Computed mean nearest-neighbour distance, density and band gap, crystals of space group C2/m that contain germanium

The mean nearest-neighbour distance, density and band gap shown here were calculated for 8 crystals of space group C2/m that contain germanium with CP2K at the optB88-vdW level.

```
crystal    mean nearest-neighbour distance (Å)  density (g/cm³)  band gap (eV)
Ti8Si5Ge3                                2.623             4.93          0.000
Hf2SiGe                                  2.709            10.21          0.000
ZnGeO2                                   2.048             5.67          0.831
Zr2SiGe                                  2.738             6.11          0.000
Ti2SiGe                                  2.617             5.20          0.000
Sc2Ge2O7                                 1.823             4.11          4.211
PdGeS3                                   2.288             4.19          0.999
Si3GeO8                                  1.789             4.67          3.483
```

Splitting the table by whether the crystals contain oxygen gives a mean band gap of 2.842 eV for those 3 and 0.200 eV for the others. For most crystals, the larger the band gap, the smaller the mean nearest-neighbour distance. Sc2Ge2O7 and Si3GeO8 go against this. Sc2Ge2O7 has the larger band gap (4.211 eV against 3.483 eV), yet its mean nearest-neighbour distance, 1.823 Å, is larger than that of Si3GeO8, 1.789 Å.